Calculated minimum direct gaps of crystals that contain beryllium

The following table gives calculated values of minimum direct gaps for 9 crystals that contain beryllium. The calculations were carried out in VASP at the G0W0@PBE level. The crystal structures were taken from an earlier relaxation with PBE. The mean atomic mass in the table is not a result of the calculations but follows directly from the chemical formula.

```
crystal           mean atomic mass (u)  minimum direct gap (eV)
BeO (P4_2/mnm)                      13                     9.84
MgBe3O4 (P3m1)                      14                     7.24
KBe2BO3F2 (R32)                     17                     9.03
BeS (wurtzite)                      21                     6.63
ZnBeO2 (P3m1)                       27                     4.05
CsBe2BO3F2 (R32)                    28                     8.71
BeSe (P4_2/mnm)                     44                     4.60
BeSe (wurtzite)                     44                     5.24
BeTe (wurtzite)                     68                     3.72
```

On the whole, the mean atomic mass is lower where the minimum direct gap is larger, even if not every pair of crystals follows this pattern. Not all crystals follow the trend, as CsBe2BO3F2 and BeS show. The minimum direct gap is larger for CsBe2BO3F2 (8.71 eV versus 6.63 eV), but the mean atomic mass of CsBe2BO3F2, 28 u, is higher than that of BeS, 21 u.

The minimum direct gap decreases steadily along BeS 6.63 eV, BeSe (wurtzite) 5.24 eV, BeTe 3.72 eV, a series in which one element descends through its group while the rest of the formula is kept. For the 5 crystals that contain oxygen, the mean minimum direct gap is 7.77 eV, and for all other crystals in the table it is 5.05 eV. The minimum direct gap spans a range from 3.72 eV for BeTe up to 9.84 eV for BeO.